The lattice parameter a, formation energy and density reported here for 21 crystals with the Heusler structure are calculated values. I obtained them with SevenNet-0, as implemented in SevenNet, and list them in the table.

```
crystal,a (Å),formation energy (eV/atom),density (g/cm³)
VMn2Al,5.8198,-0.3231,6.33
YInCu2,6.6506,-0.3345,7.47
NbMnRu2,6.2155,-0.1910,9.68
Mg2CdCu,6.6404,-0.0519,5.09
Lu2MgGa,7.1893,-0.3078,7.94
ZrNi2Sb,6.3173,-0.4217,8.70
MgNi2Sn,6.1546,-0.2813,7.42
AlFe2Si,5.6066,-0.5228,6.28
VMn2Sn,6.0307,-0.0346,8.46
TaW2Mo,6.4226,-0.1694,16.16
TiNi2Sb,6.1171,-0.3897,8.33
Mg2CdAg,6.8295,-0.1617,5.61
TiMnCo2,5.8544,-0.3140,7.30
FeNi2Ir,5.7378,0.0040,12.85
MnCo2Si,5.6305,-0.4544,7.48
Fe2ReSi,5.6941,-0.2898,11.73
LuInCu2,6.5571,-0.3273,9.82
Mg2CdAu,6.7579,-0.3675,7.70
VCr2Sn,6.0878,0.1013,8.06
TiNi2B,5.4227,-0.1697,7.33
RuWMo2,6.2890,-0.0234,12.73
```

The formation energy and the lattice parameter a show no consistent relation across these crystals.